# Shear modulus and bulk modulus of crystals that contain sulfur

Given below: shear modulus and bulk modulus of 20 crystals that contain sulfur. All values were calculated with PBEsol, using VASP.

| crystal | structure | shear modulus (GPa) | bulk modulus (GPa) |
|---|---|---|---|
| Li3NbTe2S2 | Cmm2 | 5.29 | 10.50 |
| AgAuS | Cmcm | 13.19 | 39.39 |
| ZnHgTeS | P3m1 | 14.07 | 49.79 |
| InTlAg2S4 | I-4 | 15.24 | 60.21 |
| Cd2SeS | Cm | 15.82 | 56.42 |
| CdHgS2 | P6_3mc | 16.54 | 60.81 |
| Cd4HgS5 | R3m | 17.11 | 61.35 |
| NaLiS2 | C2/m | 20.06 | 29.59 |
| AlGaTeS2 | Pmm2 | 20.10 | 27.92 |
| In4SeS3 | Pm | 20.34 | 33.11 |
| ZnHgS2 | R3m | 22.39 | 66.62 |
| Cu2HgSiTe3S | Cm | 23.56 | 59.17 |
| Zn3HgSe2S2 | Pmm2 | 25.46 | 67.28 |
| HgPb3S4 | Pm-3m | 26.94 | 62.29 |
| ScAgTeS | Pmm2 | 30.91 | 54.09 |
| Li2HfNiS4 | P2/m | 32.51 | 56.21 |
| Al2CdS4 | spinel | 34.78 | 87.32 |
| Al2Cu2SO3 | Pm | 41.24 | 138.18 |
| ZnS | rock salt | 50.45 | 99.97 |
| Mg3ZnS4 | Pm-3m | 54.15 | 83.34 |

Shear modulus and bulk modulus mostly rise together: a higher shear modulus usually means a higher bulk modulus. This does not hold for In4SeS3 and InTlAg2S4. The shear modulus of In4SeS3, 20.34 GPa, exceeds the 15.24 GPa of InTlAg2S4, but the bulk modulus of In4SeS3 is lower: 33.11 GPa against 60.21 GPa. The shear modulus is highest for Mg3ZnS4 (54.15 GPa) and lowest for Li3NbTe2S2 (5.29 GPa). For the 5 crystals that contain zinc, the shear modulus averages 33.30 GPa. For the remaining crystals it averages 22.24 GPa.